Calculated density of states near the Fermi level and substitution energy for zinc-doped crystals

All values in the table come from r2SCAN calculations in VASP, and they cover the density of states near the Fermi level and substitution energy of 9 zinc-doped crystals.

<table>
<tr><th>crystal</th><th>crystal structure</th><th>defect</th><th>DOS within 0.4 eV of the Fermi level (states/eV per atom)</th><th>substitution energy (eV)</th></tr>
<tr><td>NiIr2RuSi8</td><td>Cmmm</td><td>Zn-doped, cell of 24 atoms</td><td>0.26</td><td>2.7</td></tr>
<tr><td>Ni2Pt2SiGe3</td><td>Pm</td><td>Zn-doped, cell of 32 atoms</td><td>0.33</td><td>2.0</td></tr>
<tr><td>AlAs</td><td>NiAs type</td><td>Zn-doped, cell of 36 atoms</td><td>0.23</td><td>0.9</td></tr>
<tr><td>Nb2GaC</td><td>P6_3/mmc</td><td>Zn-doped, cell of 32 atoms</td><td>0.39</td><td>0.6</td></tr>
<tr><td>Al12CuRu</td><td>Amm2</td><td>Zn-doped, cell of 56 atoms</td><td>0.38</td><td>0.2</td></tr>
<tr><td>Li4Mg3Cd</td><td>R-3m</td><td>Zn-doped, cell of 32 atoms</td><td>0.35</td><td>-0.1</td></tr>
<tr><td>TiAl3</td><td>Cu3Au type</td><td>Zn-doped, cell of 32 atoms</td><td>0.50</td><td>-0.1</td></tr>
<tr><td>IrO2</td><td>rutile</td><td>Zn-doped, cell of 24 atoms</td><td>0.48</td><td>-0.8</td></tr>
<tr><td>Pt</td><td>fcc</td><td>Zn-doped, cell of 27 atoms</td><td>1.30</td><td>-1.6</td></tr>
</table>

Broadly speaking, a crystal with a higher substitution energy has a lower density of states near the Fermi level, but the pattern is not strict. Zn-doped Nb2GaC doesn't follow this. Its substitution energy is higher than that of Zn-doped Li4Mg3Cd (0.6 eV against -0.1 eV), yet its density of states near the Fermi level, 0.39 states/eV per atom, is higher than the 0.35 states/eV per atom of Zn-doped Li4Mg3Cd. Looking at substitution energy, Zn-doped NiIr2RuSi8 comes out highest at 2.7 eV and Zn-doped Pt lowest at -1.6 eV. All defects here are neutral. Their energies refer to atoms exchanged with the pure elements.